For 19 crystals that contain strontium, the volume per atom and density of states near the Fermi level were calculated with PBE using SIESTA. The results are collected in the following table.

```
crystal,structure,volume per atom (Å³),DOS within 0.2 eV of the Fermi level (states/eV per atom)
Sr2TiMoO6,I4/m,12.6,0.34
Sr2TiTaO6,P4/mmm,12.9,0.21
BaSrRu2O6,Amm2,13.0,0.68
SrTaO3,cubic perovskite,13.4,0.23
SrN2,I4/mmm,15.6,0.54
SrPd2As2,I4/mmm,20.7,0.41
SrLuAl4Ge4,P2/m,22.0,0.21
Sr2CuWS6,Fm-3m,22.0,0.53
SrAl2Si2,P-3m1,22.8,0.13
NaSr2OsS6,Fm-3m,23.4,0.98
SrP2,I4/mmm,25.7,0.58
Sr2InPd2,C2/c,26.4,0.45
Sr2LaTaAs4,C2/m,26.8,0.20
SrPtSb,P-6m2,27.5,0.49
SrZrGa2Pb2,Amm2,27.6,0.52
Sr2N,R-3m,29.0,0.29
Sr2Tl2PN,Pmmm,29.4,0.47
Sr2AlCdBi4,I-4m2,31.2,0.26
SrLa,WC type,43.5,1.65
```

SrLa shows the largest volume per atom, 43.5 Å³, whereas Sr2TiMoO6 shows the smallest, 12.6 Å³. For these crystals, knowing the density of states near the Fermi level gives little indication of the volume per atom. Of the crystals in the table, 4 contain oxygen. Their mean volume per atom is 13.0 Å³, while that of the other crystals is 26.2 Å³.